For 9 point defects in crystals that contain silicon we tabulate the gap between filled and empty levels, outward shift of the neighbours and defect formation energy. These are computed results, obtained with PBEsol using GPAW 26.7.0.

| crystal | crystal structure | defect | gap between filled and empty levels (eV) | mean outward shift of neighbours (Å) | defect formation energy (eV) |
|---|---|---|---|---|---|
| Si3Sn | P-3m1 | Sn vacancy, cell of 31 atoms | 0.00 | -0.8 | 1.536 |
| Si5Sn | I-4m2 | Sn vacancy, cell of 29 atoms | 0.00 | -0.5 | 2.247 |
| Si | C2/m | Si vacancy (site 1 of 4), cell of 31 atoms | 0.17 | -0.3 | 2.847 |
| Si5Ge | Imm2 | Si vacancy (next to 2 Ge and 2 Si), cell of 29 atoms | 0.00 | -0.3 | 3.138 |
| TiSiC2 | P3m1 | C-on-Si antisite, cell of 36 atoms | 0.85 | -0.2 | 4.551 |
| Si5GeSn2 | Cmm2 | Ge-on-Sn antisite, cell of 32 atoms | 0.16 | -0.1 | -0.251 |
| SiGe3 | P3m1 | Si-on-Ge antisite (site 3 of 6), cell of 32 atoms | 0.23 | 0.0 | 0.036 |
| SiGe | P6_3/mmc | Ge-on-Si antisite, cell of 32 atoms | 0.25 | 0.0 | 0.066 |
| SiGe3C4 | Cm | Ge-on-C antisite (site 2 of 4), cell of 32 atoms | 0.95 | 0.2 | 3.743 |

Averaged over the 3 crystals that contain tin, the gap between filled and empty levels is 0.05 eV. For the remaining crystals it is 0.41 eV. There is a tendency, rather than a strict rule, for a larger gap between filled and empty levels to accompany a larger outward shift of the neighbours. One case running against this is the C-on-Si antisite in TiSiC2, whose gap between filled and empty levels (0.85 eV) exceeds that of the Si-on-Ge antisite in SiGe3 (0.23 eV) while its outward shift of the neighbours (-0.2 Å) is smaller than that of the Si-on-Ge antisite in SiGe3 (0.0 Å). The defects are neutral, and their energies refer to atoms exchanged with the pure elements.